### Log entry: density, formation energy and volume per atom of crystals that contain vanadium

The numbers in this table are calculated, not measured: density, formation energy and volume per atom for 11 crystals that contain vanadium, from optB88-vdW runs in CP2K.

```
crystal,structure,density (g/cm³),formation energy (eV/atom),volume per atom (Å³)
TaVSi,P4/nmm,9.16,-0.1310,15.7
TiVW2C2,Pm,11.16,-0.4491,12.2
HfVCN,R3m,10.09,-1.2439,10.5
ZrV2N3,P-3m1,6.55,-1.4148,9.9
Ta2VN3,P-6,11.66,-1.3707,10.8
Ti3V2Si3,P6_3/mcm,4.73,-0.6599,14.5
ZrVMo2Si4,Pmm2,5.90,-0.1565,15.7
TaVN2,P3m1,9.41,-1.2184,11.5
TiTaVWC2,Pm,10.78,-0.5632,12.5
TiTa2VC2,Pm,10.43,-0.6510,12.9
Ti6VW3Si6,P312,7.27,-0.5231,15.1
```

Roughly speaking, formation energy follows volume per atom: a larger volume per atom mostly goes with a higher formation energy. Compare Ti3V2Si3 with TiVW2C2: volume per atom is 14.5 Å³ and 12.2 Å³, formation energy is -0.6599 eV/atom and -0.4491 eV/atom. So Ti3V2Si3 has the larger volume per atom but the lower formation energy. Among the crystals, 4 contain silicon. Their mean volume per atom is 15.2 Å³, against 11.5 Å³ for the remaining ones.